## Crystals that contain indium: elastic constant C13, elastic constant C33 and density

The table below lists the elastic constant C13, elastic constant C33 and density of 12 crystals that contain indium, calculated with PBEsol in the unnamed plane-wave code.

```
crystal               C13 (GPa)  C33 (GPa)  density (g/cm³)
YSc3Al4In4N12 (P3m1)      99.53     419.84            6.053
RbInS2 (I4/mcm)            8.12      91.95            4.119
Ga3InN4 (I4/mmm)         154.85     345.87            7.672
Sc3Al3In5BN12 (P31m)     108.15     258.27            5.220
Ca6InAg (P-6m2)           15.99      48.31            3.079
In3Co (P6_3/mmc)          41.31     145.50            7.283
In2Au (CdI2 type)         58.24     118.64           10.512
Ga2InSb3 (I-4m2)          35.97      72.93            5.619
In2Ir (I4/mcm)            74.25     191.69           11.891
Ti12GaIn2Sn (P-6m2)       73.06     236.45            6.057
ScInCu2O4 (P-3m1)        109.60     367.13            5.573
InSbAsN (P3m1)            39.28     137.30            6.063
```

The elastic constant C33 mostly rises along with the elastic constant C13. It does not hold for Ga3InN4 and YSc3Al4In4N12. Here the crystal with the higher elastic constant C13, Ga3InN4 (154.85 GPa against 99.53 GPa), is also the one whose elastic constant C33 is lower (345.87 GPa against 419.84 GPa). The highest elastic constant C33 belongs to YSc3Al4In4N12, and the lowest to Ca6InAg. The 3 crystals that contain scandium have a mean elastic constant C33 of 348.41 GPa, the others one of 154.29 GPa.